We ran PBE calculations in the unnamed plane-wave code on 8 crystals of space group P3m1 that contain tin, and the table shows the resulting minimum optical phonon frequency, maximum zone-centre phonon frequency without LO shift, density and mean nearest-neighbour distance.

```
crystal     min. optical phonon at Γ (cm⁻¹)  max. phonon at Γ, no LO shift (cm⁻¹)  density (g/cm³)  mean nearest-neighbour distance (Å)
TlAuSnF6                              −88.6                                   525             6.69                                 2.14
Ge2Sn3C                                40.7                                   506             5.62                                 2.45
HgSn2Te2Se                             38.0                                   119             7.16                                 3.06
ZnSn2Te2Se                             15.7                                   173             5.73                                 2.84
CdSn2Te2Se                             32.5                                   133             6.36                                 3.05
Si3Ge3Sn2                              39.6                                   403             4.43                                 2.50
Mg4SiSn3N8                             98.3                                   910             4.56                                 1.96
SiGe4Sn3                               29.9                                   344             5.03                                 2.57
```

The mean nearest-neighbour distance ranges from 1.96 Å for Mg4SiSn3N8 up to 3.06 Å for HgSn2Te2Se. The order by mean nearest-neighbour distance is the precise reverse of the order by maximum zone-centre phonon frequency without LO shift for every crystal in the table. A clean trend appears in the series ZnSn2Te2Se 2.84 Å, CdSn2Te2Se 3.05 Å, HgSn2Te2Se 3.06 Å: as one element is exchanged for the next one down its group, the mean nearest-neighbour distance goes up at each step. In the phonon table, frequencies are listed with a negative sign when they are imaginary, and any such entry means the structure is not stable in the form given here.